We calculated the surface energy and mean nearest-neighbour distance of 15 films that contain phosphorus with PET-OMAD-S, using UPET, and the results are listed below.

```json
[
  {"crystal": "AlP(0001)", "crystal structure": "R-3m", "film": "6.6 Å", "surface energy (J/m²)": 0.9, "mean nearest-neighbour distance (Å)": 2.2279},
  {"crystal": "GaSbP6(11-20)", "crystal structure": "R3m", "film": "14.5 Å", "surface energy (J/m²)": 0.4, "mean nearest-neighbour distance (Å)": 2.2976},
  {"crystal": "CaNi2P2(100)", "crystal structure": "I4/mmm", "film": "7.7 Å", "surface energy (J/m²)": 1.3, "mean nearest-neighbour distance (Å)": 2.3290},
  {"crystal": "GaP(110)", "crystal structure": "zinc blende", "film": "5.8 Å", "surface energy (J/m²)": 0.9, "mean nearest-neighbour distance (Å)": 2.3295},
  {"crystal": "Ga3InAs2P2(010)", "crystal structure": "Cm", "film": "4.0 Å", "surface energy (J/m²)": 0.6, "mean nearest-neighbour distance (Å)": 2.3591},
  {"crystal": "As3P(10-11)", "crystal structure": "R-3m", "film": "16.2 Å", "surface energy (J/m²)": 0.3, "mean nearest-neighbour distance (Å)": 2.3938},
  {"crystal": "GaAlP2(001)", "crystal structure": "Pmmn", "film": "7.2 Å", "surface energy (J/m²)": 0.7, "mean nearest-neighbour distance (Å)": 2.4101},
  {"crystal": "GaIn2AsP2(010)", "crystal structure": "Imm2", "film": "6.1 Å", "surface energy (J/m²)": 0.7, "mean nearest-neighbour distance (Å)": 2.4521},
  {"crystal": "CaZn2P2(10-11)", "crystal structure": "P-3m1", "film": "12.3 Å", "surface energy (J/m²)": 1.1, "mean nearest-neighbour distance (Å)": 2.4576},
  {"crystal": "Ga2In3As3P2(11-20)", "crystal structure": "R3m", "film": "6.2 Å", "surface energy (J/m²)": 0.6, "mean nearest-neighbour distance (Å)": 2.4769},
  {"crystal": "HfP(001)", "crystal structure": "rock salt", "film": "7.9 Å", "surface energy (J/m²)": 0.8, "mean nearest-neighbour distance (Å)": 2.5142},
  {"crystal": "Nb4As3P(010)", "crystal structure": "Cm", "film": "6.8 Å", "surface energy (J/m²)": 2.1, "mean nearest-neighbour distance (Å)": 2.5341},
  {"crystal": "In3SbP2(11-20)", "crystal structure": "P3m1", "film": "8.6 Å", "surface energy (J/m²)": 0.5, "mean nearest-neighbour distance (Å)": 2.5793},
  {"crystal": "In3SbAsP(010)", "crystal structure": "Cm", "film": "6.5 Å", "surface energy (J/m²)": 0.5, "mean nearest-neighbour distance (Å)": 2.6033},
  {"crystal": "Zr4AuP(101)", "crystal structure": "P4/mcc", "film": "4.1 Å", "surface energy (J/m²)": 1.6, "mean nearest-neighbour distance (Å)": 2.6486}
]
```

In this table there is no clear relation between surface energy and mean nearest-neighbour distance. The 3 crystals that contain antimony have a mean surface energy of 0.5 J/m². For the others the mean is 1.0 J/m². The surface energy ranges from 0.3 J/m² for As3P(10-11) up to 2.1 J/m² for Nb4As3P(010).